# Films with (11-20) faces that contain sulfur: band gap, ionisation energy and electron affinity

This table covers 11 films with (11-20) faces that contain sulfur. For each, it gives the band gap, ionisation energy and electron affinity, calculated with PBEsol in GPAW 26.7.0. The crystal structures were relaxed with PBE beforehand.

```
crystal	crystal structure	film	band gap (eV)	ionisation energy (eV)	electron affinity (eV)
Mg2SeS(11-20)	P3m1	10.4 Å	2.94	6.31	3.371
MgZn2SeS2(11-20)	P3m1	7.9 Å	2.37	6.11	3.736
ZnCdSeS(11-20)	P3m1	6.1 Å	1.94	5.97	4.034
Cd2HgSeS2(11-20)	P3m1	8.5 Å	1.16	5.81	4.648
Zn3TeSeS(11-20)	P3m1	4.1 Å	2.74	5.80	3.058
Zn4TeSe2S(11-20)	P3m1	6.1 Å	2.12	5.77	3.654
Mg3TeSeS(11-20)	P3m1	6.4 Å	2.28	5.69	3.410
Cd3Hg3Te2S4(11-20)	–	7 Å, S at the surface	0.60	5.64	5.035
Cd2SeS(11-20)	R-3m	7.9 Å	0.21	5.27	5.058
Pb3TeSeS(11-20)	P3m1	8.9 Å	1.14	4.85	3.708
Pb2SeS(11-20)	R-3m	4.3 Å	1.62	4.72	3.093
```

The band gap is largest for Mg2SeS(11-20), at 2.94 eV, and smallest for Cd2SeS(11-20), at 0.21 eV. Band gap and electron affinity mostly run in opposite directions. A larger band gap usually comes with a smaller electron affinity. MgZn2SeS2(11-20) and Pb2SeS(11-20) go against this trend. The band gap of MgZn2SeS2(11-20) is larger (2.37 eV against 1.62 eV). Yet its electron affinity is larger: 3.736 eV against 3.093 eV.